## A table of densities of states near the Fermi level for crystals that contain arsenic

For this exercise we took 18 crystals that contain arsenic and calculated their densities of states near the Fermi level with rSCAN, using VASP. The results are in the table. The structures used here came from an earlier relaxation with PBEsol. We did not calculate the mean atomic mass. It came straight from the formula of each crystal.

```
crystal     structure  DOS within 0.2 eV of the Fermi level (states/eV per atom)  mean atomic mass (u)
Al2Ga2AsN3         Pm                                                      0.051                 38.79
Mg6BiAs3         R-3m                                                      0.063                 57.96
Mg4CuAs3        P-6m2                                                      0.099                 48.19
Pb2BiAsO6      P4/mmm                                                      0.153                 79.43
Ag4AsF           R-3m                                                      0.159                 87.57
Sc2AlAs3        P-6m2                                                      0.165                 56.94
CuAsS2          P-4m2                                                      0.238                 50.65
Zn4CuAs3        P-6m2                                                      0.245                 68.73
CuAsTe2         P-4m2                                                      0.276                 98.42
Cd4CuAs3        P-6m2                                                      0.276                 92.24
Nb2BAs       P6_3/mmc                                                      0.277                 67.89
Nb2AsC       P6_3/mmc                                                      0.340                 68.19
CuAsSe2         P-4m2                                                      0.342                 74.10
Mg6SnAs          Amm2                                                      0.350                 42.43
CaHgAs       P6_3/mmc                                                      0.378                105.20
CrAs        NiAs type                                                      0.493                 63.46
Ca3TiAs2C       P-6m2                                                      0.501                 47.14
Ca3TaAs2C       P-6m2                                                      0.525                 66.15
```

In this set of crystals, the mean atomic mass told us little about the density of states near the Fermi level. We saw no clear pattern between them. The mean density of states near the Fermi level was 0.468 states/eV per atom for the 3 crystals that contain calcium and 0.235 states/eV per atom for all the others.